# On the minimum direct gaps of crystals of space group I4_1/a

Calculations with r2SCAN+rVV10 in VASP 6.6.1 gave the minimum direct gaps of 9 crystals of space group I4_1/a, which are collected in the table below. These calculations were based on structures that had earlier been relaxed with PBEsol. The column of mean atomic mass followed from the formula alone and was not part of the calculated results.

```json
[
  {"crystal": "YNbO4", "mean atomic mass (u)": 40.97, "minimum direct gap (eV)": 4.46},
  {"crystal": "SrWS4", "mean atomic mass (u)": 66.62, "minimum direct gap (eV)": 1.39},
  {"crystal": "SrWO4", "mean atomic mass (u)": 55.91, "minimum direct gap (eV)": 4.73},
  {"crystal": "YAsO4", "mean atomic mass (u)": 37.97, "minimum direct gap (eV)": 4.53},
  {"crystal": "NaReO4", "mean atomic mass (u)": 45.53, "minimum direct gap (eV)": 3.82},
  {"crystal": "ZrHfO4", "mean atomic mass (u)": 55.62, "minimum direct gap (eV)": 4.84},
  {"crystal": "SrWSe4", "mean atomic mass (u)": 97.89, "minimum direct gap (eV)": 0.85},
  {"crystal": "YVO4", "mean atomic mass (u)": 33.97, "minimum direct gap (eV)": 3.07},
  {"crystal": "YTaO4", "mean atomic mass (u)": 55.64, "minimum direct gap (eV)": 5.13}
]
```

No clear relation between the mean atomic mass and the minimum direct gap was apparent in this table. Along the series SrWO4 4.73 eV, SrWS4 1.39 eV, SrWSe4 0.85 eV, where one element was exchanged for its heavier neighbour in the group, the minimum direct gap fell throughout.